Calculated mean nearest-neighbour distance, density, formation energy and lattice parameter c of crystals of space group P-62m

We calculate the mean nearest-neighbour distance, density, formation energy and lattice parameter c of 9 crystals of space group P-62m. We use MACE-MPA-0+D3(BJ) and run the calculations in MACE 0.3.16. The table below shows the results.

| crystal | mean nearest-neighbour distance (Å) | density (g/cm³) | formation energy (eV/atom) | c (Å) |
|---|---|---|---|---|
| NaO | 1.96 | 2.5 | -1.3110 | 4.5286 |
| K5SeCl3 | 2.99 | 1.7 | -1.5600 | 4.4786 |
| NaS | 2.50 | 2.1 | -0.9737 | 5.3776 |
| Zn5TeC2 | 2.10 | 5.9 | 0.4491 | 3.8778 |
| Cs5SeCl3 | 3.31 | 2.8 | -1.5540 | 4.6926 |
| CaAgAs | 2.82 | 5.9 | -0.8187 | 4.2112 |
| CaAgP | 2.73 | 5.1 | -0.8073 | 4.1434 |
| KO | 2.09 | 2.5 | -1.2954 | 4.9370 |
| Ca3Ag3As2P | 2.79 | 5.7 | -0.8099 | 4.1888 |

The table shows a trend. The formation energy is usually higher in crystals whose density is higher. An exception is Cs5SeCl3 against NaS. Its density is higher (2.8 g/cm³ against 2.1 g/cm³), yet its formation energy is lower (-1.5540 eV/atom against -0.9737 eV/atom). Another exception comes from CaAgAs and CaAgP. The density of CaAgAs is 5.9 g/cm³, and that of CaAgP is 5.1 g/cm³. So CaAgAs has the higher density. Still, its formation energy of -0.8187 eV/atom is lower than the -0.8073 eV/atom of CaAgP. The formation energy of Zn5TeC2 is 0.4491 eV/atom. This is the highest value here. The lowest value belongs to K5SeCl3, at -1.5600 eV/atom.